### Computed formation energy, volume per atom and density of crystals that contain nitrogen

Here you will find calculated values of the formation energy, volume per atom and density for 18 crystals that contain nitrogen. The calculations were done with PET-OMat-S in UPET 0.3.1. The column with the mean atomic mass is derived from the formula of each crystal rather than calculated.

<table>
<tr><th>crystal</th><th>structure</th><th>formation energy (eV/atom)</th><th>volume per atom (Å³)</th><th>density (g/cm³)</th><th>mean atomic mass (u)</th></tr>
<tr><td>Sc7AlN8</td><td>P2/m</td><td>-1.8410</td><td>11.2</td><td>4.2</td><td>28.4</td></tr>
<tr><td>Zr3Hf2N5</td><td>R-3m</td><td>-1.8219</td><td>12.0</td><td>9.7</td><td>70.1</td></tr>
<tr><td>Al5GaN6</td><td>R3</td><td>-1.3067</td><td>10.8</td><td>3.7</td><td>24.1</td></tr>
<tr><td>Sc2InN3</td><td>P-3m1</td><td>-1.2013</td><td>12.0</td><td>5.7</td><td>41.1</td></tr>
<tr><td>Sc4AlIn2N7</td><td>R3m</td><td>-1.1674</td><td>11.5</td><td>5.5</td><td>38.2</td></tr>
<tr><td>Sc3In2N5</td><td>R-3m</td><td>-1.0622</td><td>12.1</td><td>6.0</td><td>43.5</td></tr>
<tr><td>ZrTiCr2N4</td><td>P4/mmm</td><td>-1.0594</td><td>10.1</td><td>6.1</td><td>37.4</td></tr>
<tr><td>HfTi2Mo3N6</td><td>P3m1</td><td>-0.9640</td><td>10.3</td><td>8.7</td><td>53.8</td></tr>
<tr><td>Y2Al5GaN8</td><td>P4/mmm</td><td>-0.9608</td><td>10.6</td><td>4.8</td><td>30.9</td></tr>
<tr><td>Ta4SeS3N4</td><td>I4mm</td><td>-0.8436</td><td>13.2</td><td>10.0</td><td>79.6</td></tr>
<tr><td>ScInN2</td><td>R-3m</td><td>-0.8222</td><td>12.3</td><td>6.3</td><td>46.9</td></tr>
<tr><td>Sc3Al3GaIn4BN12</td><td>P3</td><td>-0.7716</td><td>12.9</td><td>5.0</td><td>38.5</td></tr>
<tr><td>TaNb3As2N2</td><td>Pmm2</td><td>-0.5774</td><td>14.4</td><td>9.2</td><td>79.7</td></tr>
<tr><td>Al4As2PN</td><td>Cm</td><td>-0.5673</td><td>18.9</td><td>3.3</td><td>37.8</td></tr>
<tr><td>ZrTaRuN3</td><td>P-6</td><td>-0.5277</td><td>11.7</td><td>9.8</td><td>69.2</td></tr>
<tr><td>Ga5P4N</td><td>Imm2</td><td>-0.3434</td><td>18.8</td><td>4.3</td><td>48.7</td></tr>
<tr><td>GeSn2N4</td><td>P2_1/m</td><td>0.1699</td><td>15.6</td><td>5.6</td><td>52.3</td></tr>
<tr><td>Al4Sb3N</td><td>Cmmm</td><td>0.3287</td><td>19.4</td><td>5.2</td><td>60.9</td></tr>
</table>

Looking at the formation energy and the volume per atom side by side, the two tend to rise together. Compare HfTi2Mo3N6 with Zr3Hf2N5. Although HfTi2Mo3N6 has the higher formation energy (-0.9640 eV/atom, against -1.8219 eV/atom for Zr3Hf2N5), its volume per atom of 10.3 Å³ is smaller than the 12.0 Å³ of Zr3Hf2N5.

Another case is Y2Al5GaN8, whose formation energy of -0.9608 eV/atom is higher than the -1.2013 eV/atom of Sc2InN3, while its volume per atom, 10.6 Å³, is smaller than the 12.0 Å³ of Sc2InN3. With a formation energy of -0.5774 eV/atom for TaNb3As2N2 and -0.5673 eV/atom for Al4As2PN, the two are close in this respect. Their volume per atom, however, differs clearly, at 14.4 Å³ against 18.9 Å³. The largest volume per atom in the table belongs to Al4Sb3N, at 19.4 Å³. The smallest belongs to ZrTiCr2N4, at 10.1 Å³.